Computed values for films that contain aluminium: mean nearest-neighbour distance and surface energy

For 9 films that contain aluminium we have calculated the mean nearest-neighbour distance and surface energy with SevenNet-l3i5, using SevenNet, and the results are collected in the following table.

| crystal | crystal structure | film | mean nearest-neighbour distance (Å) | surface energy (J/m²) |
|---|---|---|---|---|
| AlIn4Sb5(010) | Cm | 4.6 Å | 2.77 | 0.30 |
| AlInO3(100) | C2/m | 19.2 Å | 1.86 | 0.38 |
| AlGaIn2P4(010) | Cm | 10.1 Å | 2.42 | 0.66 |
| ScAlN2(110) | P4/mmm | 12.9 Å | 2.10 | 0.83 |
| Al2Au(110) | antifluorite | 6.4 Å | 2.60 | 1.01 |
| Al2CuIr(110) | Cmme | 4.3 Å | 2.49 | 1.37 |
| AlGaCo2(110) | P4/mmm | 6.1 Å | 2.44 | 1.58 |
| Sc4AlGaN6(010) | C2/m | 9.2 Å | 2.06 | 2.08 |
| VMn2Al(110) | Heusler | 4.1 Å | 2.44 | 2.18 |

The mean nearest-neighbour distance and the surface energy do not appear to be related in any clear way for these crystals. The highest surface energy in the table belongs to VMn2Al(110) (2.18 J/m²), the lowest to AlIn4Sb5(010) (0.30 J/m²).